**Computed ionisation energy and electron affinity for films with (0001) faces**

The table below lists the ionisation energy and electron affinity of 8 films with (0001) faces, all calculated with WC in SIESTA 5.4.2. Each structure entered these calculations after a prior relaxation with PBEsol.

```
crystal,crystal structure,film,ionisation energy (eV),electron affinity (eV)
SiO2(0001),P3_221,7.3 Å,8.6,4.9
Al2O3(0001),R-3c,6.5 Å,7.2,2.0
TiZnO3(0001),R-3,9.2 Å,6.5,3.3
Lu2O3(0001),P-3m1,5.7 Å,6.4,3.0
Ge3N4(0001),P6_3/m,6.2 Å,6.1,4.8
Cu3AuO2(0001),R-3m,8.7 Å,5.5,5.2
Y2O3(0001),R-3c,7.5 Å,4.1,0.8
Ge(0001),P6_3/mmc,"13.2 Å, H-capped",4.1,4.0
```

No evident connection between the ionisation energy and the electron affinity emerges from these data.